# Point defects in crystals that contain carbon: change in volume per atom and distance to the site's neighbours

The table lists the change in volume per atom and distance to the site's neighbours of 14 point defects in crystals that contain carbon, calculated with PBEsol in GPAW.

<table>
<tr><th>crystal</th><th>crystal structure</th><th>defect</th><th>change in volume (%)</th><th>mean distance to neighbours (Å)</th></tr>
<tr><td>Pt2GeCO2</td><td>Pc</td><td>F-doped, cell of 24 atoms</td><td>6.27</td><td>1.891</td></tr>
<tr><td>Si5Ge2SnC4</td><td>P3m1</td><td>Bi-doped, cell of 36 atoms</td><td>4.00</td><td>2.490</td></tr>
<tr><td>WSiC2</td><td>P3m1</td><td>25% In</td><td>3.66</td><td>2.184</td></tr>
<tr><td>SiC</td><td>wurtzite</td><td>25% Al, −0.5% biaxial strain in the (0001) plane</td><td>3.53</td><td>1.992</td></tr>
<tr><td>TiTaC</td><td>Imma</td><td>25% Sc</td><td>2.68</td><td>2.228</td></tr>
<tr><td>Ta2C</td><td>CdI2 type</td><td>P-doped, cell of 27 atoms</td><td>2.66</td><td>2.339</td></tr>
<tr><td>Si3Ge2SnC2</td><td>Pmm2</td><td>12.5% Bi, +3% biaxial strain in the (001) plane</td><td>2.49</td><td>2.688</td></tr>
<tr><td>Ge3C2S2</td><td>P3</td><td>Cl-doped, cell of 28 atoms</td><td>1.94</td><td>2.536</td></tr>
<tr><td>HfC</td><td>P6_3mc</td><td>6.25% V</td><td>1.23</td><td>1.957</td></tr>
<tr><td>LuNi2B2C</td><td>I4/mmm</td><td>10% Cu</td><td>0.64</td><td>2.133</td></tr>
<tr><td>WC</td><td>WC type</td><td>Ta-doped, cell of 36 atoms</td><td>0.52</td><td>2.223</td></tr>
<tr><td>Ge5C3</td><td>P-43m</td><td>16.7% N</td><td>0.01</td><td>2.085</td></tr>
<tr><td>Ti5Si3C</td><td>P6_3/mcm</td><td>V-doped, cell of 36 atoms</td><td>−0.80</td><td>2.532</td></tr>
<tr><td>SrC2S2N2</td><td>C2/c</td><td>Y-doped, cell of 28 atoms</td><td>−4.37</td><td>2.380</td></tr>
</table>

In this set, the change in volume per atom is largest for F-doped Pt2GeCO2 (6.27 %) and smallest for Y-doped SrC2S2N2 (−4.37 %). Within this set, distance to the site's neighbours and change in volume per atom appear unrelated.